# A table of defect formation energy and maximum gap near the Fermi level for point defects in crystals that contain tellurium

For each of 9 point defects in crystals that contain tellurium, the table shows the defect formation energy and maximum gap near the Fermi level. These are calculated values (PBEsol, GPAW).

| crystal | crystal structure | defect | defect formation energy (eV) | max. gap near the Fermi level (eV) |
|---|---|---|---|---|
| Bi4P2Te5Se | P3m1 | Bi vacancy (site 2 of 4), cell of 35 atoms | 1.39 | 0.231 |
| Ga7Te10 | R32 | Te vacancy (site 1 of 5), cell of 33 atoms | 1.81 | 0.345 |
| Bi3SbTe4SeS | – | Sb-on-Bi antisite (next to 1 Se and 5 Te), sheet, cell of 20 atoms | 0.21 | 0.751 |
| Mg3TeC | Pm-3m | C vacancy, cell of 39 atoms | 1.35 | 0.825 |
| BeTe | wurtzite | Be interstitial, cell of 49 atoms | 3.63 | 0.939 |
| Zn2TeSe | P-4m2 | Zn-on-Te antisite, cell of 32 atoms | 2.80 | 0.979 |
| Zn6Te3Se2S | Pm | Se vacancy (site 1 of 2), cell of 23 atoms | 3.41 | 1.098 |
| CaMgTe2 | P3m1 | Mg interstitial, +1.2% biaxial strain in the (0001) plane, cell of 37 atoms | 1.13 | 1.214 |
| MgTe | wurtzite | O interstitial, cell of 37 atoms | -1.39 | 1.787 |

Of all entries, the Be interstitial in BeTe has the highest defect formation energy (3.63 eV) and the O interstitial in MgTe the lowest defect formation energy (-1.39 eV). The maximum gap near the Fermi level does not follow the defect formation energy in any clear way. The 3 crystals that contain magnesium have a mean defect formation energy of 0.36 eV, the rest one of 2.21 eV.